Take 18 films that contain nitrogen. Their electron affinity, band gap and ionisation energy, as listed below, were obtained from r2SCAN calculations in VASP. The structures were relaxed beforehand. That was done with PBE.

```json
[
  {"crystal": "Y3Sc2InN6(010)", "crystal structure": "–", "film": "7 Å, Y at the surface", "electron affinity (eV)": 2.262, "band gap (eV)": 1.18, "ionisation energy (eV)": 3.447},
  {"crystal": "Sc3Al2BN6(11-20)", "crystal structure": "–", "film": "9 Å, B at the surface", "electron affinity (eV)": 2.666, "band gap (eV)": 1.11, "ionisation energy (eV)": 3.777},
  {"crystal": "AlBN2(11-20)", "crystal structure": "R3m", "film": "7.2 Å", "electron affinity (eV)": 2.708, "band gap (eV)": 2.31, "ionisation energy (eV)": 5.014},
  {"crystal": "YN(001)", "crystal structure": "rock salt", "film": "14.7 Å", "electron affinity (eV)": 2.763, "band gap (eV)": 0.59, "ionisation energy (eV)": 3.351},
  {"crystal": "LuN(001)", "crystal structure": "rock salt", "film": "14.3 Å", "electron affinity (eV)": 2.872, "band gap (eV)": 0.62, "ionisation energy (eV)": 3.496},
  {"crystal": "AlN(11-20)", "crystal structure": "wurtzite", "film": "4.7 Å", "electron affinity (eV)": 3.083, "band gap (eV)": 2.49, "ionisation energy (eV)": 5.576},
  {"crystal": "Sc3Al2InN6(11-20)", "crystal structure": "–", "film": "9 Å, In at the surface", "electron affinity (eV)": 3.196, "band gap (eV)": 0.68, "ionisation energy (eV)": 3.871},
  {"crystal": "Sc3AlN4(11-20)", "crystal structure": "R-3m", "film": "4.7 Å", "electron affinity (eV)": 3.227, "band gap (eV)": 0.27, "ionisation energy (eV)": 3.497},
  {"crystal": "Sc2InN3(001)", "crystal structure": "–", "film": "14 Å, In at the surface", "electron affinity (eV)": 3.463, "band gap (eV)": 0.58, "ionisation energy (eV)": 4.048},
  {"crystal": "ScAlN2(10-10)", "crystal structure": "R-3m", "film": "5.3 Å", "electron affinity (eV)": 3.641, "band gap (eV)": 0.98, "ionisation energy (eV)": 4.620},
  {"crystal": "NaNO2(010)", "crystal structure": "Imm2", "film": "5.5 Å", "electron affinity (eV)": 3.708, "band gap (eV)": 2.99, "ionisation energy (eV)": 6.695},
  {"crystal": "BN(110)", "crystal structure": "zinc blende", "film": "9.0 Å", "electron affinity (eV)": 4.013, "band gap (eV)": 2.90, "ionisation energy (eV)": 6.912},
  {"crystal": "B2PN(11-20)", "crystal structure": "R3m", "film": "8.7 Å", "electron affinity (eV)": 4.446, "band gap (eV)": 0.56, "ionisation energy (eV)": 5.005},
  {"crystal": "GaInAsN(11-20)", "crystal structure": "P3m1", "film": "7.4 Å", "electron affinity (eV)": 4.513, "band gap (eV)": 0.37, "ionisation energy (eV)": 4.881},
  {"crystal": "GaInN2(010)", "crystal structure": "Cm", "film": "5.1 Å", "electron affinity (eV)": 4.689, "band gap (eV)": 0.83, "ionisation energy (eV)": 5.516},
  {"crystal": "Sn3N4(0001)", "crystal structure": "P6_3/m", "film": "3.5 Å", "electron affinity (eV)": 4.889, "band gap (eV)": 1.41, "ionisation energy (eV)": 6.304},
  {"crystal": "B2AsN(010)", "crystal structure": "C2/m", "film": "5.3 Å", "electron affinity (eV)": 5.057, "band gap (eV)": 0.40, "ionisation energy (eV)": 5.458},
  {"crystal": "Ge3N4(0001)", "crystal structure": "P6_3/m", "film": "7.8 Å", "electron affinity (eV)": 5.165, "band gap (eV)": 1.02, "ionisation energy (eV)": 6.187}
]
```

The electron affinity and the ionisation energy tend to move together. A larger electron affinity usually comes with a higher ionisation energy. There can be exceptions. Not every pair follows this. For Sc3AlN4(11-20), the electron affinity is 3.227 eV, above the 2.708 eV of AlBN2(11-20). But the ionisation energy of Sc3AlN4(11-20) is 3.497 eV, which is lower than the 5.014 eV of AlBN2(11-20). Now split the table. 6 crystals contain scandium. Their mean electron affinity is 3.076 eV. The others average 3.992 eV.